The workflow computed quasiparticle mass enhancement and Sommerfeld coefficient for 7 crystals that contain yttrium. It used PBEsol+DMFT as the method and w2dynamics as the program. The results are collected in the following table. Before these calculations, the structures had been relaxed with PBEsol. DMFT describes the paramagnet at 600 K. Unlike the other values, the mean atomic mass requires no calculation. The formula determines it.

```
crystal	structure	mass enhancement	mean atomic mass (u)	Sommerfeld coefficient γ (mJ/(K²·mol of atoms))
YCuO3	cubic perovskite	1.29	40.09	0.63
Y2CuO4	I4/mmm	2.03	43.62	0.52
GdYCuO4	Cmcm	1.96	53.39	0.53
YFe2	cubic Laves	2.51	66.87	14.23
YNi2	cubic Laves	1.24	68.76	1.03
YCo2	cubic Laves	1.62	68.92	3.93
YFe2Ge2	I4/mmm	1.68	69.17	4.13
```

For YFe2, the Sommerfeld coefficient is 14.23 mJ/(K²·mol of atoms). No other crystal in the table reaches this value. At the other end, Y2CuO4 has the smallest Sommerfeld coefficient, 0.52 mJ/(K²·mol of atoms). Sorting by Sommerfeld coefficient gives a rough picture of the mean atomic mass. Crystals with a larger Sommerfeld coefficient mostly also have a higher mean atomic mass. YFe2 and YCo2 are an example of an exception. Although the Sommerfeld coefficient of YFe2 is larger, at 14.23 mJ/(K²·mol of atoms) against 3.93 mJ/(K²·mol of atoms), its mean atomic mass is lower, at 66.87 u against 68.92 u. Averaged over the 3 crystals that contain copper, the Sommerfeld coefficient is 0.56 mJ/(K²·mol of atoms). Averaged over the others, it is 5.83 mJ/(K²·mol of atoms).